This section reports the surface energy, band gap, mean nearest-neighbour distance and electron affinity of 13 films with (110) faces that contain oxygen. The values were computed at the LDA level using VASP.

| crystal | crystal structure | film | surface energy (J/m²) | band gap (eV) | mean nearest-neighbour distance (Å) | electron affinity (eV) |
|---|---|---|---|---|---|---|
| ZrHfO4(110) | I4_1/a | 5.3 Å | 2.01 | 2.80 | 2.048 | 2.602 |
| MgO(110) | zinc blende | 11.2 Å | 1.60 | 2.94 | 1.922 | 2.872 |
| Si2N2O(110) | Cmc2_1 | 9.3 Å | 2.11 | 3.60 | 1.647 | 3.339 |
| MgZnO2(110) | P4/mmm | 10.5 Å | 1.01 | 1.39 | 2.088 | 3.354 |
| ZrSiO4(110) | I4_1/amd | 9.3 Å | 1.53 | 4.31 | 1.712 | 3.805 |
| HfSiO4(110) | I4_1/amd | 6.9 Å | 1.64 | 4.27 | 1.712 | 3.895 |
| SiO2(110) | rutile | 14.7 Å | 1.68 | 3.84 | 1.734 | 4.325 |
| Ta2O5(110) | Cmmm | 11.0 Å | 0.84 | 2.36 | 1.899 | 4.452 |
| HfO2(110) | rutile | 10.1 Å | 1.48 | 2.68 | 1.996 | 4.568 |
| GaPO4(110) | C222_1 | 14.5 Å | 0.95 | 4.19 | 1.584 | 4.593 |
| CdO(110) | zinc blende | 3.5 Å | 0.88 | 0.94 | 2.065 | 5.133 |
| In2Si2O7(110) | C2/m | 5.1 Å | 1.18 | 2.15 | 1.713 | 5.438 |
| TiO2(110) | P4_2/mnm | 9.7 Å | 1.07 | 1.41 | 1.871 | 6.332 |

The band gap ranges from 0.94 eV for CdO(110) to 4.31 eV for ZrSiO4(110). Where the mean nearest-neighbour distance is larger, the band gap is mostly smaller. ZrHfO4(110) and TiO2(110) run against this tendency. ZrHfO4(110) has the larger mean nearest-neighbour distance (2.048 Å against 1.871 Å), yet its band gap is larger (2.80 eV against 1.41 eV). Averaged over the 5 crystals that contain silicon, the band gap is 3.63 eV. The remaining crystals average 2.34 eV.